All values in the table were calculated with rev-vdW-DF2 in CP2K and give the distance to the site's neighbours and change in volume per atom of 10 point defects in crystals that contain selenium.

| crystal | crystal structure | defect | mean distance to neighbours (Å) | change in volume (%) |
|---|---|---|---|---|
| Pt3TeSe5 | P3m1 | 20% P | 2.443 | −2.6 |
| Hf2TeSe3 | P3m1 | Cl-doped, cell of 24 atoms | 2.761 | −0.6 |
| Sn3Se4S2 | Cm | Sb-doped, cell of 27 atoms | 2.996 | 0.0 |
| WMoTe2Se2 | P-6m2 | Bi-doped, cell of 24 atoms | 2.904 | 0.1 |
| TaWSe2S2 | P3m1 | 12.5% P | 2.430 | 0.1 |
| HfSn4Se10 | P-3m1 | 8.33% Bi | 2.899 | 0.3 |
| Ga2CdSe4 | I-4 | 10% Si, −0.5% biaxial strain in the (001) plane | 2.336 | 0.5 |
| Mo4TeSe3S4 | Pm | 25% Nb | 2.491 | 1.2 |
| NbSnSeS3 | P3m1 | 8.33% Cl | 2.774 | 2.6 |
| WMoSe3S | P3m1 | 25% Bi | 2.886 | 4.5 |

The change in volume per atom ranges from −2.6 % for Pt3TeSe5 with 20% P to 4.5 % for WMoSe3S with 25% Bi. The data show no clear connection between the distance to the site's neighbours and the change in volume per atom.

With almost equal distance to the site's neighbours (2.761 Å vs. 2.774 Å), Cl-doped Hf2TeSe3 and NbSnSeS3 with 8.33% Cl still differ clearly in change in volume per atom (−0.6 % vs. 2.6 %). The 5 crystals that contain sulfur have a mean change in volume per atom of 1.7 %, the others one of −0.5 %.